Crystals of space group P4/mmm: calculated densities of states near the Fermi level

In the table, calculated values of the densities of states near the Fermi level are given for 12 crystals of space group P4/mmm. The calculations were performed with GPAW 26.7.0 at the PW91 level. The calculations were based on structures relaxed in advance with PBEsol. The column for the mean atomic mass is given by the formula and does not depend on the calculations.

```
crystal    DOS within 0.2 eV of the Fermi level (states/eV per atom)  mean atomic mass (u)
MnCoNi6                                                        1.162                  58.3
ZrHfN2                                                         0.308                  74.4
Al5CoW2                                                        0.408                  70.2
Al2NiRh                                                        0.418                  53.9
Fe3Pt                                                          0.995                  90.7
ZrCrN2                                                         0.349                  42.8
SrSc2PbO6                                                      0.979                  48.1
Nb2SnPbO6                                                      0.414                  60.8
ZrTaPb2O6                                                      0.330                  78.3
Al3Cu2Ir                                                       0.345                  66.7
MnNi6Pt                                                        1.532                  75.3
Ga2TeS                                                         0.320                  74.8
```

Of all entries, MnNi6Pt has the highest density of states near the Fermi level and ZrHfN2 the lowest, with 1.532 states/eV per atom and 0.308 states/eV per atom respectively. No clear relation between the mean atomic mass and the density of states near the Fermi level is apparent in this table. The mean density of states near the Fermi level is 1.037 states/eV per atom for the 3 crystals that contain nickel and 0.494 states/eV per atom for those that do not.